Results for crystals with the zinc-blende structure: elastic constant C11, elastic constant C12 and band gap

The following table gives the elastic constant C11, elastic constant C12 and band gap of 7 crystals with the zinc-blende structure. Every value in it was calculated with PBE in SIESTA.

| crystal | C11 (GPa) | C12 (GPa) | band gap (eV) |
|---|---|---|---|
| BN | 783 | 175.65 | 4.58 |
| MgO | 132 | 95.22 | 3.35 |
| TaGe | 105 | 92.58 | 0.00 |
| ZnSe | 83 | 50.41 | 1.23 |
| CdSe | 56 | 39.67 | 0.59 |
| GaBi | 55 | 28.13 | 0.00 |
| InBi | 44 | 26.48 | 0.00 |

On the whole, crystals with a higher elastic constant C12 also have a larger band gap, though the rule is not strict. I would point to TaGe and CdSe as a case that goes against this. Although TaGe has the higher elastic constant C12 (92.58 GPa, compared with 39.67 GPa), its band gap (0.00 eV) is smaller than that of CdSe (0.59 eV).